# Computed volume per atom, band gap and density for a set of crystals that contain indium

We begin with a table of 11 crystals that contain indium and their volume per atom, band gap and density. The values come from calculations with RPBE, carried out in Quantum ESPRESSO. The column with the mean atomic mass is not calculated. Its values follow from the formula of each crystal. It is worth remembering that RPBE usually gives band gaps smaller than those found by measurement. With RPBE, calculated volumes are usually a little too large, so the densities come out a little too low.

\begin{tabular}{lrrrr}
\hline
crystal & volume per atom (Å³) & band gap (eV) & density (g/cm³) & mean atomic mass (u) \\
\hline
InPtSn (half-Heusler) & 23.3 & 0.00 & 10.2 & 143 \\
In4PN3 (P-43m) & 18.6 & 0.00 & 5.9 & 67 \\
In2PN (P-4m2) & 21.3 & 0.00 & 5.4 & 69 \\
InN (zinc blende) & 16.4 & 0.00 & 6.5 & 64 \\
InBi (zinc blende) & 41.7 & 0.00 & 6.4 & 162 \\
GaInN2 (P-4m2) & 14.1 & 0.20 & 6.3 & 53 \\
AlIn3N4 (P3m1) & 14.9 & 0.21 & 6.0 & 53 \\
GaInN2 (P3m1) & 14.1 & 0.25 & 6.2 & 53 \\
Al3InN4 (P3m1) & 12.1 & 1.36 & 4.3 & 31 \\
InAlN2 (R-3m) & 10.8 & 1.65 & 6.5 & 42 \\
Al2Ga3InN6 (P31m) & 12.2 & 1.94 & 5.3 & 38 \\
\hline
\end{tabular}

If we compare the mean atomic mass with the band gap, we see a general tendency for a higher mean atomic mass to come with a smaller band gap. We should not read too much into this tendency. For InAlN2 the mean atomic mass is 42 u and for Al3InN4 it is 31 u, so InAlN2 has the higher mean atomic mass. Its band gap, however, is larger, at 1.65 eV against 1.36 eV.